The table lists the ionisation energy and minimum direct gap of 9 films that contain oxygen, calculated with MS2 in VASP 6.6.1. The geometries come from an earlier relaxation with PBE.

```
crystal	crystal structure	film	ionisation energy (eV)	minimum direct gap (eV)
YScO3(11-20)	P3m1	7.1 Å	4.565	3.37
SiO2(100)	rutile	10.6 Å	8.898	5.05
CaMoO4(001)	I4_1/a	8.7 Å	7.673	3.49
BaO2(001)	I4/mmm	10.4 Å	4.562	2.79
ZrTiO4(100)	I-4m2	5.9 Å	6.767	3.09
ScAlO3(001)	Pnma	9.9 Å	6.466	3.85
Ba2HfO4(001)	I4/mmm	20.4 Å	3.706	3.12
LaAuO2(11-20)	R-3m	7.8 Å	4.432	2.66
NaTaO3(100)	Cmcm	7.2 Å	7.585	4.19
```

Crystals with a higher ionisation energy tend to have a larger minimum direct gap as well. BaO2(001) and Ba2HfO4(001) run against this tendency. BaO2(001) has the higher ionisation energy of the two (4.562 eV against 3.706 eV), yet its minimum direct gap is smaller (2.79 eV against 3.12 eV). The ionisation energy is highest for SiO2(100) and lowest for Ba2HfO4(001).